So far, 7 point defects in crystals that contain tantalum have been calculated with SevenNet-l3i5 in SevenNet 0.13.0, and their change in volume per atom and distance to the site's neighbours are listed in the table.

| crystal | crystal structure | defect | change in volume (%) | mean distance to neighbours (Å) |
|---|---|---|---|---|
| LiTaO3 | Cmcm | Br-doped, cell of 30 atoms | 5.418 | 2.7230 |
| Ta2O5 | Pmmn | 5% As | 4.159 | 2.3793 |
| HfTa2C3 | P-3m1 | B-doped, cell of 24 atoms | 0.731 | 2.3093 |
| ZrTaCN | R3m | 14.3% Nb, +4.5% biaxial strain in the (0001) plane | 0.124 | 2.3163 |
| TaN | WC type | O-doped, cell of 36 atoms | -0.015 | 2.2693 |
| Ta6AgAu | Pm-3 | Pd-doped, cell of 32 atoms | -0.331 | 2.9028 |
| TaNb3As2P2 | Pmm2 | 25% Si | -0.454 | 2.6064 |

Ranked by distance to the site's neighbours, Pd-doped Ta6AgAu stands at the top with 2.9028 Å and O-doped TaN at the bottom with 2.2693 Å. Across these crystals, distance to the site's neighbours does not follow change in volume per atom in any obvious way.